**The lattice parameter a, density and effective hole mass of crystals of space group Imma**

Calculations with r2SCAN in the unnamed code give the lattice parameter a, density and effective hole mass of the 11 crystals of space group Imma listed in the table below.

```
crystal     a (Å)  density (g/cm³)  hole mass (mₑ)
Y2Cu2SeSO2   5.43             5.89            0.83
LiWAsO6      6.75             5.06            1.15
BaTi2SnO7    6.91             5.63            0.66
BaZrTi2O7    6.93             5.33            0.80
MgZnSiS4     7.11             3.10            1.09
ZrPtS4       7.23             5.32            0.79
CsNbWO6      7.31             5.97            1.58
ZnCdGeS4     7.36             4.43            1.11
Ca3SiSe      7.42             2.44            0.68
PtSnSe4      7.50             6.82            0.54
La2ZrHfO7    7.63             6.97            0.83
```

The largest effective hole mass in the table belongs to CsNbWO6 (1.58 mₑ), the smallest to PtSnSe4 (0.54 mₑ). In this set of crystals, knowing the effective hole mass tells us little about the lattice parameter a. The two show no clear connection.